**Computed effective electron masses for crystals that contain oxygen**

We calculated the effective electron masses of 12 crystals that contain oxygen with PW91, running the calculations in GPAW. The table gathers the results. Before these calculations, the crystal structures had been relaxed with a different method, PBEsol. The mean atomic mass is listed for convenience. It is taken from the formula, not from the calculations. Keep in mind that such calculations cannot show whether every one of these crystals can be made, and some are known only on paper.

| crystal | structure | electron mass (mₑ) | mean atomic mass (u) |
|---|---|---|---|
| SrZrO3 | cubic perovskite | 0.501 | 45.37 |
| Ag2CO3 | C2/m | 0.557 | 45.96 |
| SiTe2O6 | P2_1/c | 0.909 | 42.14 |
| ScInSi2O7 | C2 | 0.545 | 29.81 |
| TiSnPb2O6 | Amm2 | 0.368 | 67.70 |
| TaSbO5 | Amm2 | 0.477 | 54.67 |
| Li2TaSbO6 | R3 | 0.685 | 41.26 |
| Ga2O3 | C2/m | 0.227 | 37.49 |
| SiSnC2O8 | Imm2 | 0.387 | 24.90 |
| Ba2TiPbO6 | P4/mmm | 0.297 | 62.57 |
| SiGeSnCO8 | Imm2 | 0.370 | 29.95 |
| SnSiO4 | P2_1 | 0.600 | 35.13 |

For effective electron mass, the table runs from 0.227 mₑ for Ga2O3 up to 0.909 mₑ for SiTe2O6. If you look for a link between effective electron mass and mean atomic mass here, you will not find a clear one. For TiSnPb2O6, the effective electron mass is 0.368 mₑ and the mean atomic mass is 67.70 u. For SiGeSnCO8, the effective electron mass is 0.370 mₑ, close to that of TiSnPb2O6, but the mean atomic mass is 29.95 u.